### Computed minimum direct gap and volume per atom for crystals that contain nitrogen

The table below collects the minimum direct gap and volume per atom for 9 crystals that contain nitrogen, computed with PBE+D3(BJ) in Quantum ESPRESSO.

```
crystal           minimum direct gap (eV)  volume per atom (Å³)
GaAlN2 (P-4m2)                       2.79                10.984
AlGaB2N4 (Pmm2)                      2.82                 9.811
SiGeN2 (P3m1)                        1.45                13.189
LiSi2N3 (Cmc2_1)                     5.62                 9.631
Al2GaBN4 (Cm)                        2.99                 9.473
InBAsN (P-6m2)                       0.70                18.162
GaB3P2N2 (Pmm2)                      0.57                13.537
AlN (wurtzite)                       4.23                10.419
AlB5As3N3 (C2)                       1.52                15.802
```

If we look down the minimum direct gap column, LiSi2N3 has the largest minimum direct gap, 5.62 eV, while GaB3P2N2 has the smallest minimum direct gap, 0.57 eV. Broadly, crystals with a larger minimum direct gap have a smaller volume per atom, though not every pair follows this. One exception is LiSi2N3 against Al2GaBN4: LiSi2N3 has the larger minimum direct gap (5.62 eV against 2.99 eV), yet its volume per atom is larger, 9.631 Å³ against 9.473 Å³. Averaging the minimum direct gap over the 5 crystals that contain boron gives 1.72 eV. Over the others it gives 3.52 eV.